**Notes on crystals that contain rhodium: density and mean nearest-neighbour distance**

The table below covers 10 crystals that contain rhodium. Its columns give the density and mean nearest-neighbour distance. None of these values was measured. They come from SevenNet-0 calculations in SevenNet. The mean atomic mass is not a calculated result. It follows from the formula.

```
crystal    structure  density (g/cm³)  mean nearest-neighbour distance (Å)  mean atomic mass (u)
RhGe            Pnma             9.44                                 2.50                 87.77
Cu2Rh         I4/mmm             9.85                                 2.58                 76.67
NiRhMo6         Pm-3            10.02                                 2.55                 92.16
NiRh          P4/mmm            10.51                                 2.61                 80.80
CuRh2Mo2        I4mm            10.52                                 2.70                 92.25
HfRhSn         P-62m            11.52                                 2.74                133.37
CdRh2Pb3        Fmm2            11.72                                 2.85                156.64
RhRu2           C2/m            12.01                                 2.65                101.68
RhRu9          P-6m2            12.02                                 2.67                101.25
TaRh3     Cu3Au type            13.66                                 2.76                122.42
```

CdRh2Pb3 has the largest mean nearest-neighbour distance in the table, at 2.85 Å. RhGe has the smallest mean nearest-neighbour distance, at 2.50 Å. Crystals with a higher mean atomic mass tend to have a larger mean nearest-neighbour distance as well. Take RhGe and Cu2Rh. The mean atomic mass of RhGe is higher, 87.77 u against 76.67 u. But its mean nearest-neighbour distance is smaller, 2.50 Å against 2.58 Å.